The density and mean nearest-neighbour distance of crystals of space group Cmmm that contain carbon

Using UPET and PET-MAD-S 1.6, I worked out the density and mean nearest-neighbour distance of 10 crystals of space group Cmmm that contain carbon. The results are gathered in the table. The mean atomic mass in the table follows from the formula alone, not from any calculation.

| crystal | density (g/cm³) | mean nearest-neighbour distance (Å) | mean atomic mass (u) |
|---|---|---|---|
| CaMgC4 | 2.0 | 1.615 | 18.7 |
| Hf2TaNbC4 | 12.0 | 2.263 | 84.9 |
| W4C3 | 16.5 | 2.150 | 110.2 |
| TiSiC | 4.2 | 1.966 | 29.3 |
| Nb2W2CN3 | 11.8 | 2.148 | 75.9 |
| HfTa2C3 | 13.9 | 2.242 | 96.1 |
| V4C3 | 5.8 | 2.013 | 34.3 |
| BaMgC4 | 3.0 | 1.693 | 34.9 |
| SrMgC4 | 2.6 | 1.650 | 26.7 |
| ZrHf3C4 | 11.1 | 2.326 | 84.3 |

The largest mean nearest-neighbour distance in the table belongs to ZrHf3C4, at 2.326 Å, and the smallest to CaMgC4, at 1.615 Å. The mean atomic mass and the mean nearest-neighbour distance largely move in step: the higher the one, the larger the other, as a rule. The tendency does not hold for W4C3 compared with ZrHf3C4. Although the mean atomic mass of W4C3 is higher (110.2 u against 84.3 u), its mean nearest-neighbour distance, 2.150 Å, is smaller than the 2.326 Å of ZrHf3C4. Consider CaMgC4 1.615 Å, SrMgC4 1.650 Å, BaMgC4 1.693 Å. Each step swaps one element for the next one down its group, and each step brings a rise in mean nearest-neighbour distance.